### Elastic constant C44, shear modulus and volume per atom calculated for crystals that contain silver

The table below lists the elastic constant C44, shear modulus and volume per atom of 15 crystals that contain silver, all calculated with PBE in VASP.

```
crystal,structure,C44 (GPa),shear modulus (GPa),volume per atom (Å³)
Li7Ag2N3,R-3m,23.22,38,11.81
AgSbO3,Fd-3m,68.68,62,14.15
AlAgRhRu,F-43m,97.29,59,14.77
Ag2F,CdI2 type,12.46,18,15.46
KAgSiF6,F-43m,7.77,10,16.33
Ag3Ru,Cu3Au type,59.37,29,16.80
ZnAg3,Cu3Au type,41.82,27,17.08
TiAg,CsCl type,65.22,32,17.71
Ag3Au,Cu3Au type,41.15,28,17.79
Ag2ClF,P4/mmm,2.82,6,18.89
MgScAg2,Heusler,42.53,28,19.34
InAg3,P-6m2,23.77,20,19.52
MgAgSb,P4/nmm,12.83,15,22.81
NaAgTe,P4/nmm,11.71,12,26.24
K2InAgCl6,Fm-3m,5.31,7,28.83
```

Of all entries, Ag2ClF has the lowest elastic constant C44 at 2.82 GPa, whereas AlAgRhRu reaches 97.29 GPa, the highest elastic constant C44 listed. In most cases, a higher elastic constant C44 goes together with a higher shear modulus.

One deviation concerns MgScAg2 and Li7Ag2N3, where the elastic constant C44 is higher for MgScAg2 (42.53 GPa, compared with 23.22 GPa for Li7Ag2N3) but the shear modulus of MgScAg2 (28 GPa) is lower than that of Li7Ag2N3 (38 GPa). On average, crystals that contain fluorine (3 of them) show an elastic constant C44 of 7.68 GPa, and the others one of 41.08 GPa.

PBE usually gives volumes slightly larger than measured ones, and therefore densities that are slightly too low. It should be kept in mind that such calculations do not tell whether every one of these crystals can be made. Several exist only on paper.